## Volume per atom and effective electron mass for a set of crystals of space group P-3m1

Calculations with WC in SIESTA provide the volume per atom and effective electron mass of the 10 crystals of space group P-3m1 shown in the table below.

| crystal | volume per atom (Å³) | electron mass (mₑ) |
|---|---|---|
| ScGaCu2O4 | 11.8 | 0.457 |
| CaMg2Bi2 | 29.9 | 0.043 |
| MgPb2Br6 | 30.4 | 0.498 |
| Na3I2Br | 30.9 | 0.295 |
| Ba3HfTi2O9 | 13.1 | 0.596 |
| CaMg2Sb2 | 28.1 | 0.273 |
| MgNi2O3 | 9.2 | 1.084 |
| ScAlCu2O4 | 11.3 | 0.576 |
| CaMg2As2 | 23.2 | 0.342 |
| Sr3HfTi2O9 | 12.4 | 0.578 |

In general, the volume per atom decreases as the effective electron mass increases, although the correspondence is not strict. MgPb2Br6 departs from this trend. Its effective electron mass is larger than that of CaMg2Sb2 (0.498 mₑ against 0.273 mₑ), yet its volume per atom is larger (30.4 Å³ against 28.1 Å³).